Below are the mean nearest-neighbour distance, minimum direct gap and formation energy of 15 crystals of space group R-3m. All values come from PBE+D3(BJ) calculations run in VASP.

<table>
<tr><th>crystal</th><th>mean nearest-neighbour distance (Å)</th><th>minimum direct gap (eV)</th><th>formation energy (eV/atom)</th></tr>
<tr><td>CdPtF6</td><td>2.01</td><td>2.39</td><td>-1.5516</td></tr>
<tr><td>Y2Se3</td><td>2.79</td><td>2.14</td><td>-1.8465</td></tr>
<tr><td>CdPtCl6</td><td>2.38</td><td>1.79</td><td>-0.7260</td></tr>
<tr><td>La2Se3</td><td>2.93</td><td>2.09</td><td>-1.8906</td></tr>
<tr><td>PbBi6Se10</td><td>2.92</td><td>0.20</td><td>-0.4188</td></tr>
<tr><td>LiLaBr4</td><td>2.96</td><td>1.87</td><td>-1.7359</td></tr>
<tr><td>Sc2Se3</td><td>2.64</td><td>1.72</td><td>-1.6737</td></tr>
<tr><td>CdPtBr6</td><td>2.54</td><td>1.08</td><td>-0.6392</td></tr>
<tr><td>As2Se3</td><td>2.66</td><td>0.16</td><td>-0.1294</td></tr>
<tr><td>ZnBi2Se4</td><td>2.78</td><td>0.22</td><td>-0.4027</td></tr>
<tr><td>PbBi6Te10</td><td>3.12</td><td>0.31</td><td>-0.2493</td></tr>
<tr><td>Bi2TeSe2</td><td>2.95</td><td>0.54</td><td>-0.3145</td></tr>
<tr><td>HgPbI4</td><td>3.14</td><td>1.57</td><td>-0.7208</td></tr>
<tr><td>Bi2SO2</td><td>2.43</td><td>1.72</td><td>-0.8801</td></tr>
<tr><td>HfIN</td><td>2.44</td><td>2.20</td><td>-1.6462</td></tr>
</table>

The largest and smallest values of minimum direct gap are found for CdPtF6 (2.39 eV) and As2Se3 (0.16 eV) respectively. Ranked by formation energy, the crystals largely fall in the reverse order in minimum direct gap, but the match is not exact. CdPtF6 is an exception to this: its formation energy is higher than that of La2Se3 (-1.5516 eV/atom against -1.8906 eV/atom), yet its minimum direct gap is larger (2.39 eV against 2.09 eV). The 5 crystals that contain bismuth have a mean minimum direct gap of 0.60 eV, against 1.70 eV for the others. The group series Sc2Se3 1.72 eV, Y2Se3 2.14 eV, La2Se3 2.09 eV shows no monotonic trend in the minimum direct gap.